### Mean nearest-neighbour distance and formation energy across crystals of space group C2/m

The following table gives mean nearest-neighbour distance and formation energy for 10 crystals of space group C2/m. The values were obtained from r2SCAN calculations performed with the unnamed plane-wave code. The mean atomic mass column follows from the formulas and is not an outcome of the calculations.

| crystal | mean atomic mass (u) | mean nearest-neighbour distance (Å) | formation energy (eV/atom) |
|---|---|---|---|
| CoNiSi4 | 38 | 2.29 | -0.4309 |
| Si4Sn | 46 | 2.39 | 0.0897 |
| GaWS4 | 64 | 2.33 | -0.5903 |
| Ba2SrCa15 | 54 | 3.96 | 0.0212 |
| MgAl5 | 27 | 2.83 | 0.0176 |
| YSc2N3 | 37 | 2.28 | -2.0683 |
| GaInCu2O4 | 47 | 1.90 | -1.3905 |
| Pb7Se2S5 | 126 | 3.00 | -0.6845 |
| MgVO2 | 27 | 2.09 | -2.5946 |
| Ca2HfSnO6 | 47 | 2.11 | -3.0568 |

Among the crystals listed, Ba2SrCa15 has the largest mean nearest-neighbour distance (3.96 Å) and GaInCu2O4 the smallest (1.90 Å). As a rule, though not without exception, the crystals with a larger mean nearest-neighbour distance also show a higher formation energy. The tendency does not hold for Pb7Se2S5 and CoNiSi4. Although Pb7Se2S5 has a larger mean nearest-neighbour distance (3.00 Å, against 2.29 Å for CoNiSi4), its formation energy of -0.6845 eV/atom is lower than the -0.4309 eV/atom of CoNiSi4. With mean nearest-neighbour distance values of 2.29 Å and 2.28 Å, CoNiSi4 and YSc2N3 are close in this respect. Their formation energy, however, is -0.4309 eV/atom and -2.0683 eV/atom respectively.